### Calculated formation energy, mean nearest-neighbour distance and minimum direct gap for crystals that contain tungsten

For 12 crystals that contain tungsten the formation energy, mean nearest-neighbour distance and minimum direct gap were computed with optB88-vdW, using CP2K, and the results are listed below.

```json
[
  {"crystal": "WMo3Te8 (Imm2)", "formation energy (eV/atom)": -0.141, "mean nearest-neighbour distance (Å)": 2.7688, "minimum direct gap (eV)": 0.85},
  {"crystal": "WTeSe (P-6m2)", "formation energy (eV/atom)": -0.253, "mean nearest-neighbour distance (Å)": 2.6683, "minimum direct gap (eV)": 0.23},
  {"crystal": "WMoTe2Se2 (P3m1)", "formation energy (eV/atom)": -0.302, "mean nearest-neighbour distance (Å)": 2.6410, "minimum direct gap (eV)": 0.99},
  {"crystal": "WTeS (P6_3mc)", "formation energy (eV/atom)": -0.441, "mean nearest-neighbour distance (Å)": 2.5520, "minimum direct gap (eV)": 1.41},
  {"crystal": "WTeS (R3m)", "formation energy (eV/atom)": -0.471, "mean nearest-neighbour distance (Å)": 2.5523, "minimum direct gap (eV)": 1.42},
  {"crystal": "W2Mo2TeSe7 (Pm)", "formation energy (eV/atom)": -0.528, "mean nearest-neighbour distance (Å)": 2.5776, "minimum direct gap (eV)": 1.05},
  {"crystal": "WMoSe4 (Pmma)", "formation energy (eV/atom)": -0.593, "mean nearest-neighbour distance (Å)": 2.5605, "minimum direct gap (eV)": 1.19},
  {"crystal": "W4TeSe4S3 (P3m1)", "formation energy (eV/atom)": -0.623, "mean nearest-neighbour distance (Å)": 2.5276, "minimum direct gap (eV)": 0.53},
  {"crystal": "WSeS (R3m)", "formation energy (eV/atom)": -0.781, "mean nearest-neighbour distance (Å)": 2.4751, "minimum direct gap (eV)": 1.67},
  {"crystal": "WMoSeS3 (P3m1)", "formation energy (eV/atom)": -0.973, "mean nearest-neighbour distance (Å)": 2.4467, "minimum direct gap (eV)": 1.50},
  {"crystal": "WS2 (R3m)", "formation energy (eV/atom)": -1.041, "mean nearest-neighbour distance (Å)": 2.4232, "minimum direct gap (eV)": 1.81},
  {"crystal": "WMoS4 (Pmma)", "formation energy (eV/atom)": -1.059, "mean nearest-neighbour distance (Å)": 2.4246, "minimum direct gap (eV)": 1.53}
]
```

The mean nearest-neighbour distance is largest for WMo3Te8, with 2.7688 Å, and smallest for WS2, with 2.4232 Å. Crystals with a larger mean nearest-neighbour distance tend to have a higher formation energy as well, though this is a tendency rather than a strict rule. The trend does not hold everywhere. W2Mo2TeSe7 has a larger mean nearest-neighbour distance than WTeS (P6_3mc) (2.5776 Å vs. 2.5520 Å), and still its formation energy (-0.528 eV/atom) is lower than that of WTeS (P6_3mc) (-0.441 eV/atom).